## Crystals of space group Pm that contain platinum and their densities of states near the Fermi level

Calculations with LDA, run in VASP 6.6.1, provide the densities of states near the Fermi level of the 6 crystals of space group Pm that contain platinum listed below. The underlying structures are those obtained from an earlier relaxation with PBE. Unlike the other columns, the mean atomic mass is determined by the formula alone and was not calculated.

| crystal | mean atomic mass (u) | DOS within 0.2 eV of the Fermi level (states/eV per atom) |
|---|---|---|
| PdPt3Si2Ge2 | 111.64 | 0.27 |
| NiPtSiGe | 88.62 | 0.29 |
| Al3Ga3Ni2Pt2 | 79.77 | 0.23 |
| CoNiPt2Si4 | 77.52 | 0.31 |
| Ni3PtSi3Ge | 66.01 | 0.33 |
| Ni3PtSi4 | 60.44 | 0.31 |

The extremes of the density of states near the Fermi level in this set are Ni3PtSi3Ge, at 0.33 states/eV per atom, and Al3Ga3Ni2Pt2, at 0.23 states/eV per atom, the former being the highest and the latter the lowest. As a rule, those crystals whose mean atomic mass is higher have a density of states near the Fermi level that is lower. An exception is PdPt3Si2Ge2 compared with Al3Ga3Ni2Pt2. Its mean atomic mass is higher: 111.64 u versus 79.77 u. Its density of states near the Fermi level is higher: 0.27 states/eV per atom versus 0.23 states/eV per atom.